## Calculated electron affinity, band gap and ionisation energy of films that contain indium

Using the unnamed code at the r2SCAN level, we calculated the electron affinity, band gap and ionisation energy of 14 films that contain indium. The table summarizes the results. Before the calculations, each crystal structure was relaxed with PBE.

| crystal | crystal structure | film | electron affinity (eV) | band gap (eV) | ionisation energy (eV) |
|---|---|---|---|---|---|
| In3Cu5O4(100) | P2 | 4.5 Å | 3.88 | 0.52 | 4.4 |
| GaIn4Bi5(100) | I-4m2 | 4.8 Å | 3.88 | 0.70 | 4.6 |
| In2SbP(11-20) | P3m1 | 13.3 Å | 4.14 | 0.73 | 4.9 |
| AlIn2As2N(100) | Imm2 | 5.8 Å | 4.59 | 0.31 | 4.9 |
| In2AsP(11-20) | R3m | 10.7 Å | 4.14 | 1.11 | 5.3 |
| Al3InSb2P2(010) | Cm | 6.3 Å | 4.84 | 0.58 | 5.4 |
| GaInAsN(11-20) | R3m | 3.7 Å | 3.90 | 1.54 | 5.4 |
| In4P3N(11-20) | R3m | 8.1 Å | 4.45 | 1.05 | 5.5 |
| GaIn4P5(11-20) | R3m | 8.3 Å | 3.87 | 1.64 | 5.5 |
| AlGa2In2As5(11-20) | R3m | 4.2 Å | 3.59 | 1.94 | 5.5 |
| Ga3InP4(11-20) | P3m1 | 9.9 Å | 3.82 | 1.77 | 5.6 |
| AlGaIn3As3N2(010) | Cm | 3.9 Å | 3.57 | 2.08 | 5.7 |
| Ga3InN4(010) | Cm | 6.6 Å | 4.36 | 1.47 | 5.8 |
| GaInSe3(11-20) | R3c | 13.6 Å | 5.27 | 0.88 | 6.1 |

Among these crystals, the band gap of AlGaIn3As3N2(010) is largest, at 2.08 eV. That of AlIn2As2N(100) is smallest, at 0.31 eV. A larger electron affinity mostly goes with a smaller band gap. Compared with In3Cu5O4(100), In4P3N(11-20) has a larger electron affinity, 4.45 eV against 3.88 eV, and nevertheless a larger band gap, 1.05 eV against 0.52 eV. A mean band gap of 1.50 eV is found for the 8 crystals that contain gallium, against 0.72 eV for all others.